**Table of volume per atom and density for crystals that contain gallium**

For each of 10 crystals that contain gallium the table gives volume per atom and density from PET-OMAD-S calculations run in UPET.

| crystal | structure | volume per atom (Å³) | density (g/cm³) |
|---|---|---|---|
| Zn4GaCdOs2 | R-3m | 14.287 | 11.97 |
| La2ZnGaAg4 | R-3m | 21.716 | 8.07 |
| Ga2InBi2Sb | P3m1 | 32.635 | 6.73 |
| Ga2InBi2P | I-4m2 | 29.128 | 6.68 |
| YGaInN3 | Cm | 14.664 | 5.95 |
| YAl2GaN4 | Cmmm | 10.208 | 5.46 |
| AlGa6Sb2As5 | Cm | 24.295 | 5.19 |
| Al3Ga2InSb6 | Cm | 29.769 | 4.95 |
| Al2Ga2P3N | Amm2 | 17.629 | 3.54 |
| Li2Ga | Cmcm | 14.960 | 3.09 |

No crystal in the table exceeds Zn4GaCdOs2 in density (11.97 g/cm³), and none falls below Li2Ga (3.09 g/cm³). Here the volume per atom gives no clear indication of the density. Relation used here: density = 1.6605 × mean atomic mass / volume per atom, with mass in u, volume in Å³ and density in g/cm³. Mean density: 4.79 g/cm³ for the 4 crystals that contain aluminium, 7.08 g/cm³ for the remaining ones.